In this experiment the formation energy, density and mean nearest-neighbour distance of 10 crystals of space group I4mm were computed with PBE+D3(BJ), and CP2K was used for all runs. The table collects the results.

```
crystal       formation energy (eV/atom)  density (g/cm³)  mean nearest-neighbour distance (Å)
In2AgSn2                           0.018              7.7                               3.1367
Na4MgTe2BrCl                      −1.234              3.4                               2.7775
Sr4Sn2BiSbP4                      −0.748              5.0                               2.6873
SnP                               −0.061              5.6                               2.6301
SnPbSeO2                          −0.871              8.0                               2.4233
KNa2AuO2                          −1.118              4.8                               2.2099
CdSnO2                            −1.130              5.8                               2.2075
BaCuSnO4                          −1.382              6.4                               2.1409
SrCuSnO4                          −1.475              6.0                               2.1046
CaCuSnO4                          −1.535              5.6                               2.0732
```

Of all crystals in the table, SnPbSeO2 has the highest density, at 8.0 g/cm³, and Na4MgTe2BrCl the lowest, at 3.4 g/cm³. The density and the mean nearest-neighbour distance show no clear relation in this table. For CaCuSnO4 5.6 g/cm³, SrCuSnO4 6.0 g/cm³, BaCuSnO4 6.4 g/cm³, each step down the group brings an increase in density.